# Lattice parameter a, band gap and maximum zone-centre phonon frequency without LO shift of crystals of space group Cmme that contain oxygen from calculation

For 8 crystals of space group Cmme that contain oxygen, the following table gives the lattice parameter a, band gap and maximum zone-centre phonon frequency without LO shift. These values come from calculations with PBEsol, carried out in VASP 6.6.1.

| crystal | a (Å) | band gap (eV) | max. phonon at Γ, no LO shift (cm⁻¹) |
|---|---|---|---|
| AgAuO | 6.3667 | 0.39 | 599 |
| TlAuO | 6.7065 | 0.00 | 613 |
| NaAuO | 6.9013 | 1.61 | 639 |
| CuHgO | 5.6455 | 0.00 | 649 |
| CuAuO | 6.1262 | 0.18 | 673 |
| CuAgO | 5.9314 | 0.27 | 677 |
| LiAuO | 6.3170 | 1.14 | 722 |
| TlCuO | 6.8490 | 0.00 | 761 |

Although AgAuO and LiAuO hardly differ in lattice parameter a (6.3667 Å and 6.3170 Å), they are clearly apart in band gap, the values being 0.39 eV for AgAuO and 1.14 eV for LiAuO. No clear trend emerges when the band gap is set against the lattice parameter a for the crystals listed here. A mean band gap of 0.11 eV is found for the 4 crystals that contain copper, against 0.79 eV for all the rest.